We ran PBE calculations in CP2K for 8 crystals that contain germanium, and the table gives their formation energy and density of states near the Fermi level. The mean atomic mass is not a result of the calculations. It follows directly from the formula.

```
crystal             mean atomic mass (u)  formation energy (eV/atom)  DOS within 0.2 eV of the Fermi level (states/eV per atom)
HfGeSnC (R3m)                         95                       0.475                                                      0.472
VWGe4 (P4/mmm)                        88                       0.006                                                      0.393
WMoSi2Ge2 (P4mm)                      80                      −0.135                                                      0.163
WMoSi2Ge2 (Cm)                        80                      −0.134                                                      0.162
Ti2Ta2Si3Ge (Pm)                      77                      −0.341                                                      0.482
Ta2MoSi5Ge (Cm)                       75                      −0.362                                                      0.239
NiGe (zinc blende)                    66                       0.289                                                      0.550
HfSi4Ge5 (Cm)                         65                       0.175                                                      0.138
```

We see no clear relation between the density of states near the Fermi level and the formation energy here. For the density of states near the Fermi level, the two ends of the table are HfSi4Ge5 at 0.138 states/eV per atom and NiGe at 0.550 states/eV per atom. Whether all of these crystals can be made is not something these calculations tell us, and some are known only on paper.